For 9 films that contain titanium, we calculated the work function and density of states near the Fermi level with PBEsol, using GPAW, and the results are collected in the table below.

```
crystal         crystal structure                    film  work function (eV)  DOS within 0.2 eV of the Fermi level (states/eV per atom)
ZrTiSi2(100)                    –  7 Å, Ti at the surface                 3.8                                                       0.61
TiNbSi4(001)                    –  8 Å, Nb at the surface                 4.1                                                       0.77
ZrTiSi4(001)                    –  8 Å, Zr at the surface                 3.5                                                       0.57
Ti3V2Si10(001)                  –  11 Å, V at the surface                 4.1                                                       0.60
Ti2SnO3(11-20)                  –  8 Å, Sn at the surface                 3.8                                                       0.49
TiPt(001)                    Pmma                   9.6 Å                 3.9                                                       1.11
Ti3In(0001)                     –  7 Å, In at the surface                 4.3                                                       2.21
Ti2CN(100)                   Pmmn                   6.0 Å                 3.7                                                       0.57
ZrTiC2(010)                  Pmmn                   4.8 Å                 4.2                                                       0.71
```

The density of states near the Fermi level and the work function largely move together, so a higher density of states near the Fermi level mostly comes with a larger work function. Compare TiPt(001) with ZrTiC2(010). The density of states near the Fermi level is higher for TiPt(001) (1.11 states/eV per atom against 0.71 states/eV per atom), but the work function of TiPt(001) is smaller (3.9 eV against 4.2 eV). The values of the work function span from 3.5 eV, found for ZrTiSi4(001), to 4.3 eV, found for Ti3In(0001).